Calculations with PW91 in VASP provided the bulk modulus and minimum direct gap of the 8 crystals that contain germanium listed here. The mean atomic mass is not a calculated result but follows directly from the formula.

| crystal | structure | bulk modulus (GPa) | mean atomic mass (u) | minimum direct gap (eV) |
|---|---|---|---|---|
| HfPtGe | half-Heusler | 150.6 | 148.73 | 1.06 |
| ZrPtGe | half-Heusler | 144.2 | 119.64 | 1.71 |
| GeSe | R3m | 37.3 | 75.80 | 0.49 |
| TiNiGe | half-Heusler | 145.4 | 59.73 | 1.31 |
| Si7Ge8Sn | P-4m2 | 70.2 | 56.02 | 0.35 |
| Si6GeSn | R3m | 75.3 | 44.98 | 0.25 |
| GeSnO4 | Cmmm | 197.7 | 42.56 | 0.61 |
| SiGeO4 | Cmmm | 247.0 | 27.45 | 2.59 |

Crystals with a larger minimum direct gap mostly have a higher bulk modulus as well. ZrPtGe does not follow this tendency: its minimum direct gap is larger than that of GeSnO4 (1.71 eV compared with 0.61 eV), yet its bulk modulus is lower (144.2 GPa compared with 197.7 GPa).